The values in the following table are the volume per atom and density of 18 crystals of space group P6/mmm. I obtained them from PBE calculations carried out in VASP 6.6.1. I did not calculate the mean atomic mass: it follows from the formula alone.

| crystal | volume per atom (Å³) | mean atomic mass (u) | density (g/cm³) |
|---|---|---|---|
| DyGaH4 | 10.21 | 39 | 6.4 |
| Ti3O4 | 13.77 | 30 | 3.6 |
| AlC | 13.87 | 19 | 2.3 |
| RuRe4W | 15.26 | 172 | 18.7 |
| Zn2SnN2 | 16.04 | 55 | 5.7 |
| Al2SiO | 16.78 | 25 | 2.4 |
| HfTa4F | 18.47 | 154 | 13.8 |
| CaNb2O5 | 18.78 | 38 | 3.4 |
| Ta2PbO3 | 18.90 | 103 | 9.0 |
| HfCuP2 | 19.06 | 76 | 6.6 |
| Ta2Tl | 20.08 | 189 | 15.6 |
| Be3TeO2 | 20.08 | 31 | 2.6 |
| PrScO | 20.11 | 67 | 5.6 |
| Ta4O | 21.22 | 148 | 11.6 |
| Sc6As | 22.71 | 49 | 3.6 |
| Si2Sb5Se | 27.91 | 93 | 5.5 |
| TlSe2 | 28.74 | 121 | 7.0 |
| Bi4Te | 35.94 | 193 | 8.9 |

No crystal here exceeds the density of RuRe4W, which is 18.7 g/cm³, and none falls below that of AlC, which is 2.3 g/cm³. A higher density mostly goes with a higher mean atomic mass in this table.

The mean atomic mass of DyGaH4 is lower than that of Si2Sb5Se (39 u against 93 u), even though DyGaH4 has the higher density (6.4 g/cm³ against 5.5 g/cm³). I attribute the lower density of Si2Sb5Se entirely to volume. Its atoms take up 27.91 Å³ each, while those of DyGaH4 take up 10.21 Å³, so Si2Sb5Se is less dense despite its heavier atoms. A mean density of 12.5 g/cm³ for the 4 crystals that contain tantalum stands against a mean of 5.9 g/cm³ for all others. A near match in density (9.0 g/cm³ for Ta2PbO3, 8.9 g/cm³ for Bi4Te) does not bring a match in mean atomic mass, which is 103 u and 193 u respectively.